Listed below are the calculated Fermi velocity and formation energy of 13 crystals with the rock-salt structure. The calculations were done with r2SCAN+rVV10 in VASP 6.6.1.

| crystal | mean Fermi velocity (×10⁵ m/s) | formation energy (eV/atom) |
|---|---|---|
| LaS | 7.33 | -2.519 |
| LaSe | 7.01 | -2.281 |
| ZrN | 10.52 | -2.072 |
| HfN | 11.25 | -2.070 |
| YSe | 8.66 | -2.049 |
| ScSe | 6.72 | -1.833 |
| TaN | 10.15 | -1.044 |
| FeS | 2.18 | -0.346 |
| MoN | 6.15 | -0.186 |
| HgTe | 8.01 | -0.058 |
| InSb | 10.01 | -0.053 |
| HS | 9.08 | 1.191 |
| GeC | 7.12 | 1.199 |

No clear trend links the Fermi velocity to the formation energy in this table.